Crystals that contain phosphorus: effective hole mass, minimum direct gap and effective electron mass

For 7 crystals that contain phosphorus, the effective hole mass, minimum direct gap and effective electron mass were calculated with mBEEF using VASP 6.6.1, and the results are collected in the table below. Unlike the other columns, the mean atomic mass is not calculated but is determined by the formula alone.

| crystal | mean atomic mass (u) | hole mass (mₑ) | minimum direct gap (eV) | electron mass (mₑ) |
|---|---|---|---|---|
| NaLi2P (Heusler) | 17 | 0.42 | 3.71 | 0.326 |
| BP (wurtzite) | 21 | 0.35 | 3.07 | 0.348 |
| InPF6 (R-3) | 32 | 3.88 | 5.36 | 0.773 |
| Al2GaP2N (Imm2) | 33 | 0.36 | 1.21 | 0.259 |
| Al2GaSbP2 (Imm2) | 51 | 0.25 | 1.24 | 0.209 |
| ScPdP (half-Heusler) | 61 | 0.22 | 1.24 | 0.818 |
| Cd2SiSnP4 (I-4) | 62 | 0.36 | 1.68 | 0.144 |

In most cases, a larger minimum direct gap is accompanied by a larger effective hole mass. BP departs from this tendency: its minimum direct gap is larger than that of Al2GaP2N (3.07 eV against 1.21 eV), yet its effective hole mass is smaller (0.35 mₑ against 0.36 mₑ).

It should be borne in mind that these calculations cannot show whether every crystal considered here can be made. Some are known only as hypothetical structures.